Crystals of space group I4_1/a, calculated volume per atom and minimum direct gap

For 6 crystals of space group I4_1/a, volume per atom and minimum direct gap were calculated with mBEEF using VASP 6.6.1. The results are listed below.

| crystal | volume per atom (Å³) | minimum direct gap (eV) |
|---|---|---|
| LuVO4 | 11.439 | 2.882 |
| YVO4 | 11.983 | 3.141 |
| CdWS4 | 29.035 | 1.370 |
| SrWS4 | 27.497 | 1.695 |
| CaWS4 | 25.408 | 1.411 |
| ScVO4 | 10.638 | 2.774 |

The table shows a tendency for volume per atom to be smaller where minimum direct gap is larger. Compare YVO4 and ScVO4: YVO4 has the larger minimum direct gap (3.141 eV, 2.774 eV), yet its volume per atom of 11.983 Å³ is larger than that of ScVO4, 10.638 Å³.

CdWS4 has the largest volume per atom, 29.035 Å³, and ScVO4 the smallest, 10.638 Å³. The 3 entries that contain sulfur have an average volume per atom of 27.313 Å³, compared with 11.353 Å³ for all other entries.